The following table contains calculated densities of states near the Fermi level for 7 crystals that contain silver. The calculations were done with PBE in VASP 6.6.1. Prior to these calculations, the crystal structures were relaxed with LDA. The column with the mean atomic mass is determined by the formula of each crystal rather than by the calculations.

| crystal | structure | mean atomic mass (u) | DOS within 0.2 eV of the Fermi level (states/eV per atom) |
|---|---|---|---|
| Ag3Hg | Cu3Au type | 131.1 | 0.25 |
| Ag2PdSn | Pmmn | 110.2 | 0.32 |
| ZnAg3 | C2/m | 97.2 | 0.24 |
| GaAgTeO | R3m | 80.3 | 0.30 |
| LiAg2 | P2/m | 74.2 | 0.25 |
| GaAgSeO | R3m | 68.1 | 0.23 |
| GaAgSO | R3m | 56.4 | 0.11 |

The mean atomic mass and the density of states near the Fermi level mostly rise together in this table: a higher mean atomic mass usually goes with a higher density of states near the Fermi level. For Ag3Hg and GaAgTeO, the trend is reversed: Ag3Hg has the higher mean atomic mass of the two (131.1 u and 80.3 u), but the density of states near the Fermi level of Ag3Hg (0.25 states/eV per atom) is lower than that of GaAgTeO (0.30 states/eV per atom).